# Calculated formation energy and maximum zone-centre phonon frequency without LO shift of crystals of space group P3m1

Calculations with PET-MAD-S 1.6, run in UPET 0.3.1, supplied the formation energy and maximum zone-centre phonon frequency without LO shift of the 15 crystals of space group P3m1 collected in the table below.

| crystal | formation energy (eV/atom) | max. phonon at Γ, no LO shift (cm⁻¹) |
|---|---|---|
| ZrHfVN3 | -1.6811 | 579 |
| ScGaAsN | -1.0487 | 527 |
| AlGa2N3 | -0.9965 | 762 |
| TiWN | -0.8577 | 565 |
| Na3Li3As2 | -0.6219 | 338 |
| Al5In3P8 | -0.5672 | 467 |
| Zn3Hg3Se2S4 | -0.5601 | 319 |
| MgZn5Pb2Te8 | -0.5449 | 266 |
| Al3GaAs2N6 | -0.5422 | 820 |
| Al2SbAs | -0.3871 | 351 |
| Ga4SbAs2P | -0.3612 | 351 |
| Ti2AlCu | -0.0592 | 301 |
| Si3Ge9Sn4 | 0.0971 | 444 |
| B3SbAsN | 0.3785 | 1177 |
| Si2Sn3C3 | 0.7242 | 643 |

The formation energy and the maximum zone-centre phonon frequency without LO shift show no clear connection in this table. MgZn5Pb2Te8 and Al3GaAs2N6 are almost identical in formation energy, at -0.5449 eV/atom and -0.5422 eV/atom, yet their maximum zone-centre phonon frequency without LO shift differs clearly: 266 cm⁻¹ against 820 cm⁻¹.

ZrHfVN3 has the lowest formation energy in the table (-1.6811 eV/atom), and Si2Sn3C3 the highest (0.7242 eV/atom). The 6 crystals in the table that contain nitrogen have a mean formation energy of -0.7913 eV/atom, compared with -0.2534 eV/atom for the rest.